Transverse speed of sound and elastic constant C11 across crystals of space group P3m1

Listed are 12 crystals of space group P3m1 with their transverse speed of sound and elastic constant C11, as calculated with SevenNet-0 in SevenNet.

```
crystal	transverse speed of sound (km/s)	C11 (GPa)
Mg4SiGeO8	4.0	150.65
ZrSi2C3	3.7	313.98
TaSi2C3	3.5	331.60
Zr4Hf2CN5	3.4	395.22
ZrHfSnO6	3.3	338.11
AlCoNi	2.9	265.73
ZrTiMoN3	2.8	318.58
Al4SbAs2P	2.7	102.92
Al3CoNiRh	2.5	249.13
ZrHfSnS6	2.1	112.08
Mg3HgSe2S2	2.0	68.61
ZrHfSnSe6	1.6	82.45
```

In most cases, the elastic constant C11 increases as the transverse speed of sound does. The trend does not hold for Mg4SiGeO8 and ZrHfSnO6. With 4.0 km/s against 3.3 km/s, the transverse speed of sound of Mg4SiGeO8 is higher, while its elastic constant C11, 150.65 GPa against 338.11 GPa, is lower. A further deviation concerns ZrSi2C3 and Zr4Hf2CN5. Although ZrSi2C3 has the higher transverse speed of sound (3.7 km/s, compared with 3.4 km/s for Zr4Hf2CN5), its elastic constant C11 is lower, at 313.98 GPa compared with 395.22 GPa for Zr4Hf2CN5. Of the crystals listed, 3 contain silicon. Their mean transverse speed of sound is 3.7 km/s, compared with 2.6 km/s for the others. Some of these crystals exist only on paper, and calculations of this kind cannot show which of them can be made.